Table of densities of states near the Fermi level, crystals of three elements

This table holds calculated densities of states near the Fermi level for 12 crystals of three elements. The method was r2SCAN, and the program was GPAW. Relaxation of the structures preceded these runs and used rev-vdW-DF2. The mean atomic mass is not a calculated result. It follows from the formula.

```
crystal	structure	DOS within 0.2 eV of the Fermi level (states/eV per atom)	mean atomic mass (u)
MoSnS4	P3m1	0.2	57
Co2SeS	P4mm	0.8	57
Ga2Ge2Se5	P-3m1	0.1	76
MoSbF	P-6m2	0.8	79
GeSn2C	P-6m2	0.6	81
TiWSe4	P-6m2	0.2	91
WPBr	P-6m2	0.9	98
ReSeS	P6_3mc	0.7	99
WSnSe4	P-6m2	0.3	103
WAsBr	P-6m2	0.7	113
WSbBr	P-6m2	0.7	129
TaMoTe4	P-6m2	0.5	131
```

The density of states near the Fermi level is highest for WPBr and lowest for Ga2Ge2Se5. The two values are 0.9 states/eV per atom and 0.1 states/eV per atom. In this set, the mean atomic mass does not follow the density of states near the Fermi level. Among the 3 crystals that contain bromine, the mean density of states near the Fermi level is 0.8 states/eV per atom. Among the others it is 0.5 states/eV per atom.